Using the unnamed code at the r2SCAN+D4 level, we have calculated the gap between filled and empty levels and substitution energy of 9 gallium-doped crystals. The results are collected in the table below.

```
crystal	crystal structure	defect	gap between filled and empty levels (eV)	substitution energy (eV)
HgZnTe2	R3m	Ga-doped, cell of 28 atoms	0.00	1.133
ZnInAsSe	R3m	Ga-doped, cell of 28 atoms	0.00	1.260
ZnBeTe2	I-42d	Ga-doped, cell of 32 atoms	0.00	1.379
InCuSiSe4	I-4	Ga-doped, cell of 35 atoms	0.00	0.218
Zn7TeSe2S4	R3m	Ga-doped, cell of 42 atoms	0.00	1.805
ZnCN2	I-42d	Ga-doped, cell of 48 atoms	0.94	1.739
AlAgO2	R-3m	Ga-doped, cell of 28 atoms	1.80	3.108
AlInP2	P-4m2	Ga-doped, cell of 32 atoms	1.90	0.496
BaIn2O4	P2_1/m	Ga-doped, cell of 28 atoms	2.81	-0.043
```

Of the crystals considered, Ga-doped AlAgO2 has the highest substitution energy, at 3.108 eV, whereas Ga-doped BaIn2O4 has the lowest, at -0.043 eV. Within this set, the gap between filled and empty levels shows no evident dependence on the substitution energy. A mean substitution energy of 0.483 eV is obtained for the 4 crystals that contain indium, as opposed to 1.833 eV for the rest of the set. All defects are treated as neutral, and their energies refer to atoms exchanged with the pure elements.